# Crystals of space group R-3m that contain ruthenium: elastic constant C11, density and elastic constant C33

Listed here are 9 crystals of space group R-3m that contain ruthenium with their elastic constant C11, density and elastic constant C33, as calculated with PET-OMat-S in UPET.

\begin{tabular}{lrrr}
\hline
crystal & C11 (GPa) & density (g/cm³) & C33 (GPa) \\
\hline
Ru6GeAs & 363.78 & 10.9 & 355.00 \\
NiRu3Si8 & 180.36 & 5.5 & 239.20 \\
CoNi2RuSi8 & 195.46 & 5.1 & 224.36 \\
Li4NiRu3O8 & 171.23 & 5.8 & 195.94 \\
Ru6SiGe & 370.43 & 10.5 & 319.36 \\
Nb2Ru3 & 298.86 & 10.4 & 383.00 \\
Al4Ni2AgRu & 252.94 & 6.7 & 226.49 \\
Al4NiRu & 161.40 & 4.6 & 172.91 \\
Zr2Ru3N5 & 526.38 & 8.8 & 390.99 \\
\hline
\end{tabular}

I find the highest density for Ru6GeAs and the lowest for Al4NiRu, at 10.9 g/cm³ and 4.6 g/cm³ respectively. A higher density mostly goes with a higher elastic constant C11 in this table.

The elastic constant C11 of Ru6GeAs is lower than that of Zr2Ru3N5 (363.78 GPa against 526.38 GPa), even though Ru6GeAs has the higher density (10.9 g/cm³ against 8.8 g/cm³). The 5 crystals that contain nickel have a mean density of 5.5 g/cm³. The others average 10.2 g/cm³.